## Results for crystals that contain vanadium: densities

The following 15 crystals that contain vanadium are shown with densities. The calculations used r2SCAN and were run in VASP. Unlike the other values, the mean atomic mass follows directly from the formula.

| crystal | structure | mean atomic mass (u) | density (g/cm³) |
|---|---|---|---|
| Ti5VN6 | C2/m | 31.19 | 5.519 |
| VMoGe4 | Pmc2_1 | 72.90 | 7.849 |
| V3Re | P4/mmm | 84.76 | 10.417 |
| Ti2TaVSi4Ge4 | C222 | 60.87 | 6.917 |
| TiVSi | R3m | 42.30 | 4.500 |
| Ti2VWSe8 | Cmm2 | 80.19 | 5.973 |
| ZrTaV2Si8 | C222 | 49.89 | 5.873 |
| SrV2O6 | Fm-3m | 31.72 | 4.532 |
| VSbC2 | P6_3mc | 49.18 | 5.877 |
| Zr3V2MoSi3 | Amm2 | 61.75 | 6.126 |
| VIrO4 | Cmmm | 51.19 | 8.226 |
| HfTi2VO8 | Imm2 | 37.76 | 5.813 |
| V2AlN | P6_3/mmc | 35.72 | 5.162 |
| ZrVSi4 | P2 | 42.42 | 4.830 |
| Sr2VIrO6 | I4/m | 51.44 | 7.232 |

The density is highest for V3Re (10.417 g/cm³) and lowest for TiVSi (4.500 g/cm³). Where the density is higher, the mean atomic mass is mostly higher as well. Not every pair fits. For VIrO4 the density is 8.226 g/cm³, for Ti2VWSe8 it is 5.973 g/cm³, so VIrO4 has the higher density. Its mean atomic mass, 51.19 u, is still lower than that of Ti2VWSe8, 80.19 u. Density is mean atomic mass over volume per atom. The atoms of Ti2VWSe8 are heavier than those of VIrO4. But the volume per atom is 22.3 Å³, against 10.3 Å³. So Ti2VWSe8 is the less dense of the two.